For 14 molybdenum-doped crystals I calculated the distance to the site's neighbours and substitution energy with PBEsol, using the unnamed plane-wave code. The results are in the table.

```
crystal     crystal structure                      defect  mean distance to neighbours (Å)  substitution energy (eV)
W2C                     P-31m  Mo-doped, cell of 27 atoms                             2.10                      -0.2
Nb3Sn                   Pm-3n  Mo-doped, cell of 32 atoms                             3.03                       0.1
Rh3W                 P6_3/mmc  Mo-doped, cell of 24 atoms                             2.70                       0.1
TiNbAl2Ru4               R-3m  Mo-doped, cell of 32 atoms                             2.60                       0.7
TiTaSi4                  F222  Mo-doped, cell of 36 atoms                             2.83                       0.8
TaNb3C4                  Pmm2  Mo-doped, cell of 32 atoms                             2.23                       1.1
MnAlFe2               Heusler  Mo-doped, cell of 32 atoms                             2.49                       1.3
TaNbC2                     Cm  Mo-doped, cell of 24 atoms                             2.22                       1.4
CoSi2                fluorite  Mo-doped, cell of 24 atoms                             2.51                       2.2
GaP               zinc blende  Mo-doped, cell of 32 atoms                             2.33                       2.4
ZrHfTi2N4                Pmmm  Mo-doped, cell of 32 atoms                             2.19                       2.8
Na3VO4                  I-42m  Mo-doped, cell of 32 atoms                             1.82                       2.9
ZnO                  wurtzite  Mo-doped, cell of 36 atoms                             1.96                       3.0
YTaO4                    P2/c  Mo-doped, cell of 24 atoms                             2.00                       3.8
```

Mo-doped Nb3Sn had the largest distance to the site's neighbours in the table (3.03 Å), and Mo-doped Na3VO4 had the smallest distance to the site's neighbours (1.82 Å). There was a general tendency for a higher substitution energy to go with a smaller distance to the site's neighbours.

Mo-doped CoSi2 and Mo-doped W2C did not fit this. The substitution energy of Mo-doped CoSi2 was higher (2.2 eV against -0.2 eV), but its distance to the site's neighbours was larger, 2.51 Å against 2.10 Å. Taking only the 3 crystals that contain oxygen, I got a mean distance to the site's neighbours of 1.93 Å. The others gave a mean of 2.48 Å.

The defects were neutral, and their energies were for atoms exchanged with the pure elements.